### Calculated volume per atom and density for crystals of space group P3m1

The table below lists volume per atom and density for 10 crystals of space group P3m1. All values were calculated with LDA in CP2K 2026.2.

| crystal | volume per atom (Å³) | density (g/cm³) |
|---|---|---|
| MgZn3Te4 | 28.7 | 5.29 |
| Cd4HgSe5 | 27.7 | 6.27 |
| GaInBiP | 27.4 | 6.42 |
| SnPbSeC | 24.2 | 7.14 |
| Si11Sn | 20.5 | 2.88 |
| Al2Ga2AsP3 | 20.4 | 3.67 |
| InCuAgSn | 20.3 | 8.30 |
| In6AsP2N3 | 20.1 | 5.98 |
| ZnInNiBi | 19.3 | 9.65 |
| YAlN2 | 13.8 | 4.34 |

Volume per atom and density don't seem to be related here in any clear way. The density of a crystal is its mean atomic mass divided by its volume per atom. With u and Å³ as units, the ratio times 1.6605 is in g/cm³. With 20.5 Å³ and 20.1 Å³, Si11Sn and In6AsP2N3 are close in volume per atom. In density they are not, at 2.88 g/cm³ against 5.98 g/cm³. MgZn3Te4 comes out with the largest volume per atom, 28.7 Å³. At the other end is YAlN2, with 13.8 Å³.